# Maximum zone-centre phonon frequency without LO shift, minimum optical phonon frequency, mean nearest-neighbour distance and shear modulus for a set of crystals that contain sulfur

The table below lists 18 crystals that contain sulfur with their maximum zone-centre phonon frequency without LO shift, minimum optical phonon frequency, mean nearest-neighbour distance and shear modulus, all calculated with PET-OMat-S in UPET 0.3.1.

```json
[
  {"crystal": "Hg6Te5S (Cm)", "max. phonon at Γ, no LO shift (cm⁻¹)": 214, "min. optical phonon at Γ (cm⁻¹)": 15, "mean nearest-neighbour distance (Å)": 2.79, "shear modulus (GPa)": 12.5},
  {"crystal": "CdSnS2 (Pmmm)", "max. phonon at Γ, no LO shift (cm⁻¹)": 232, "min. optical phonon at Γ (cm⁻¹)": -52, "mean nearest-neighbour distance (Å)": 2.79, "shear modulus (GPa)": 23.8},
  {"crystal": "MnCrSeS (P3m1)", "max. phonon at Γ, no LO shift (cm⁻¹)": 251, "min. optical phonon at Γ (cm⁻¹)": 137, "mean nearest-neighbour distance (Å)": 2.51, "shear modulus (GPa)": 33.2},
  {"crystal": "Cd2Hg6Se3S5 (P3m1)", "max. phonon at Γ, no LO shift (cm⁻¹)": 259, "min. optical phonon at Γ (cm⁻¹)": 14, "mean nearest-neighbour distance (Å)": 2.62, "shear modulus (GPa)": 16.0},
  {"crystal": "Cd3PbSe2S2 (Pm)", "max. phonon at Γ, no LO shift (cm⁻¹)": 263, "min. optical phonon at Γ (cm⁻¹)": 27, "mean nearest-neighbour distance (Å)": 2.63, "shear modulus (GPa)": 6.9},
  {"crystal": "CdS (wurtzite)", "max. phonon at Γ, no LO shift (cm⁻¹)": 281, "min. optical phonon at Γ (cm⁻¹)": 44, "mean nearest-neighbour distance (Å)": 2.57, "shear modulus (GPa)": 17.4},
  {"crystal": "Zn2Hg3Se2S3 (Cm)", "max. phonon at Γ, no LO shift (cm⁻¹)": 289, "min. optical phonon at Γ (cm⁻¹)": 24, "mean nearest-neighbour distance (Å)": 2.46, "shear modulus (GPa)": 20.2},
  {"crystal": "MgCd3Se2S2 (Cm)", "max. phonon at Γ, no LO shift (cm⁻¹)": 292, "min. optical phonon at Γ (cm⁻¹)": 38, "mean nearest-neighbour distance (Å)": 2.57, "shear modulus (GPa)": 16.4},
  {"crystal": "Mg5HgTe5S (Cm)", "max. phonon at Γ, no LO shift (cm⁻¹)": 296, "min. optical phonon at Γ (cm⁻¹)": 24, "mean nearest-neighbour distance (Å)": 2.71, "shear modulus (GPa)": 12.8},
  {"crystal": "Cu5SeS4 (R3m)", "max. phonon at Γ, no LO shift (cm⁻¹)": 316, "min. optical phonon at Γ (cm⁻¹)": 34, "mean nearest-neighbour distance (Å)": 2.26, "shear modulus (GPa)": 13.3},
  {"crystal": "GaInS3 (R3c)", "max. phonon at Γ, no LO shift (cm⁻¹)": 337, "min. optical phonon at Γ (cm⁻¹)": 57, "mean nearest-neighbour distance (Å)": 2.44, "shear modulus (GPa)": 17.8},
  {"crystal": "CuAg2HgAs2S6 (P1)", "max. phonon at Γ, no LO shift (cm⁻¹)": 340, "min. optical phonon at Γ (cm⁻¹)": 25, "mean nearest-neighbour distance (Å)": 2.35, "shear modulus (GPa)": 14.3},
  {"crystal": "NdFeS3 (cubic perovskite)", "max. phonon at Γ, no LO shift (cm⁻¹)": 348, "min. optical phonon at Γ (cm⁻¹)": -144, "mean nearest-neighbour distance (Å)": 2.46, "shear modulus (GPa)": 20.5},
  {"crystal": "Mg2Cd3TeS4 (I-4m2)", "max. phonon at Γ, no LO shift (cm⁻¹)": 351, "min. optical phonon at Γ (cm⁻¹)": 30, "mean nearest-neighbour distance (Å)": 2.55, "shear modulus (GPa)": 16.2},
  {"crystal": "Sr3Ru2S7 (C2/m)", "max. phonon at Γ, no LO shift (cm⁻¹)": 385, "min. optical phonon at Γ (cm⁻¹)": -104, "mean nearest-neighbour distance (Å)": 2.52, "shear modulus (GPa)": 19.5},
  {"crystal": "Ni2AsPS2 (P2_1)", "max. phonon at Γ, no LO shift (cm⁻¹)": 386, "min. optical phonon at Γ (cm⁻¹)": 121, "mean nearest-neighbour distance (Å)": 2.26, "shear modulus (GPa)": 59.9},
  {"crystal": "Be3HgSe2S2 (R3m)", "max. phonon at Γ, no LO shift (cm⁻¹)": 602, "min. optical phonon at Γ (cm⁻¹)": 27, "mean nearest-neighbour distance (Å)": 2.21, "shear modulus (GPa)": 35.2},
  {"crystal": "Be2Cd3S5 (R3m)", "max. phonon at Γ, no LO shift (cm⁻¹)": 619, "min. optical phonon at Γ (cm⁻¹)": 33, "mean nearest-neighbour distance (Å)": 2.29, "shear modulus (GPa)": 22.5}
]
```

Of all the crystals listed, Be2Cd3S5 has the highest maximum zone-centre phonon frequency without LO shift at 619 cm⁻¹, while Hg6Te5S has the lowest at 214 cm⁻¹. Crystals with a larger mean nearest-neighbour distance tend to have a lower maximum zone-centre phonon frequency without LO shift, though not in every case. One exception is Mg5HgTe5S compared with MnCrSeS: Mg5HgTe5S has the larger mean nearest-neighbour distance of the two (2.71 Å against 2.51 Å), yet its maximum zone-centre phonon frequency without LO shift is higher (296 cm⁻¹ against 251 cm⁻¹). Imaginary phonon frequencies are written as negative values here. If the table has any, the structure is unstable in this form. These results do not tell us which of the crystals can be made. Some of them exist only on paper.